**Crystals of space group Pmm2 that contain platinum and their calculated bulk modulus, shear modulus and density**

Listed here are 8 crystals of space group Pmm2 that contain platinum with their bulk modulus, shear modulus and density, calculated at the PET-OMat-S level using UPET 0.3.1.

| crystal | bulk modulus (GPa) | shear modulus (GPa) | density (g/cm³) |
|---|---|---|---|
| MnFeNi3Pt3 | 139.1 | 93 | 13.731 |
| CoNi6Pt | 203.1 | 77 | 10.941 |
| MnCoPdPt | 143.2 | 73 | 12.248 |
| Al6Co2Ni2CuPt | 156.2 | 68 | 7.204 |
| Nb2NiPt | 204.7 | 66 | 11.676 |
| Al6Co2NiCuPt2 | 160.8 | 64 | 8.384 |
| MnFeNiPt | 134.5 | 63 | 11.543 |
| PtIrSi2 | 190.7 | 58 | 12.777 |

In this table, the shear modulus and the density show no clear relation to each other.